### Crystals of space group I-4: band gaps

Calculations with LDA in GPAW give the band gaps of 9 crystals of space group I-4, collected in the table below. The structures themselves come from an earlier relaxation with PBEsol. The mean atomic mass is not a result of the calculations. It follows directly from the chemical formula.

| crystal | mean atomic mass (u) | band gap (eV) |
|---|---|---|
| SiC5N8 | 14.30 | 2.6 |
| Zn4SiGeO8 | 35.02 | 2.3 |
| GaInHgS4 | 73.34 | 1.2 |
| Zn5Te4Se | 91.63 | 1.1 |
| Cd5Te4Se | 115.14 | 0.4 |
| In2HgSe4 | 106.59 | 0.4 |
| GaInNiTe4 | 107.66 | 0.0 |
| NiCu2PbS4 | 65.15 | 0.0 |
| Hg5Te4Se | 159.23 | 0.0 |

In the series Zn5Te4Se 1.1 eV, Cd5Te4Se 0.4 eV, Hg5Te4Se 0.0 eV, only one element changes, moving down its group, and the band gap drops every time. Where the band gap is larger, the mean atomic mass is mostly lower. Not every pair fits. With a band gap of 0.4 eV, Cd5Te4Se is ahead of NiCu2PbS4 at 0.0 eV, but its mean atomic mass of 115.14 u is higher than the 65.15 u of NiCu2PbS4. Split the table in two. The 4 crystals that contain tellurium average 0.4 eV in band gap, the remainder 1.3 eV.

Some of these crystals exist only on paper, and calculations of this kind cannot show which of them can be made.